# Films that contain silver: surface energy, electron affinity and ionisation energy

The data set covers 8 films that contain silver. For each of them the table gives the surface energy, electron affinity and ionisation energy, calculated with PBEsol in Quantum ESPRESSO.

| crystal | crystal structure | film | surface energy (J/m²) | electron affinity (eV) | ionisation energy (eV) |
|---|---|---|---|---|---|
| KAgO2(010) | P2_1/c | 5.6 Å | 0.799 | 4.235 | 4.3 |
| BaHfAg2O4(010) | C2/m | 5.1 Å | 0.761 | 2.986 | 4.0 |
| Ag2GeO3(100) | Pmmn | 6.1 Å | 0.618 | 5.292 | 5.4 |
| InAgS2(110) | I-42d | 6.2 Å | 0.421 | 4.347 | 5.8 |
| AgCl(110) | rock salt | 9.6 Å | 0.390 | 4.677 | 5.5 |
| CuAgS(100) | Cmcm | 7.8 Å | 0.309 | 4.104 | 5.5 |
| AgF(001) | rock salt | 9.8 Å | 0.254 | 6.199 | 6.3 |
| Ag2GeS3(100) | Cmc2_1 | 17.5 Å | 0.171 | 4.715 | 5.6 |

The ionisation energy and the surface energy tend to run against each other: where the ionisation energy is higher, the surface energy is mostly lower. InAgS2(110) has a higher ionisation energy than CuAgS(100) (5.8 eV against 5.5 eV), yet its surface energy is higher (0.421 J/m² against 0.309 J/m²). In this table KAgO2(010) reaches the highest surface energy, 0.799 J/m², while Ag2GeS3(100) has the lowest surface energy, 0.171 J/m². Averaged over the 3 crystals that contain oxygen, the surface energy is 0.726 J/m². For the rest it is 0.309 J/m².